Band gap and formation energy of crystals of space group Cm that contain sulfur

I ran PBEsol calculations in VASP for 18 crystals of space group Cm that contain sulfur and collected their band gap and formation energy in the table below.

| crystal | band gap (eV) | formation energy (eV/atom) |
|---|---|---|
| Ti3SeS2 | 0.0 | −1.4888 |
| LiVSeS | 0.0 | −1.0378 |
| CsK3S6 | 1.3 | −0.8400 |
| TiNb2WS8 | 0.0 | −0.8328 |
| Nb5TeSeS2 | 0.0 | −0.8087 |
| ZnCd9Hg2S12 | 0.8 | −0.5565 |
| Pb6Te3Se2S | 0.4 | −0.4462 |
| Zn5Cd5Te8S2 | 0.3 | −0.3984 |
| SnPbTeS | 0.0 | −0.3978 |
| Na2Ag2Sb4Se7S | 0.0 | −0.3947 |
| Pt6Te5S | 0.0 | −0.3287 |
| Ge3SnS4 | 0.2 | −0.3136 |
| Sn4Te3SeS4 | 0.0 | −0.2735 |
| Ge3SnSe3S5 | 0.0 | −0.2433 |
| Ge3Sn2Te2Se2S | 0.2 | −0.2346 |
| Cu2HgGeTeSeS2 | 0.0 | −0.2184 |
| CdHg4Te4S | 0.0 | −0.1819 |
| Co3Ni3Sn4Te3S | 0.0 | −0.1743 |

There is no consistent pattern linking formation energy to band gap among these entries. I find the highest formation energy for Co3Ni3Sn4Te3S, −0.1743 eV/atom, and the lowest formation energy for Ti3SeS2, −1.4888 eV/atom. Taking only the 10 crystals that contain tellurium, I get a mean formation energy of −0.3463 eV/atom, compared with −0.7134 eV/atom for all other entries. A close match in formation energy does not mean a close match in band gap. CsK3S6 (−0.8400 eV/atom) and TiNb2WS8 (−0.8328 eV/atom) show this, with band gaps of 1.3 eV and 0.0 eV.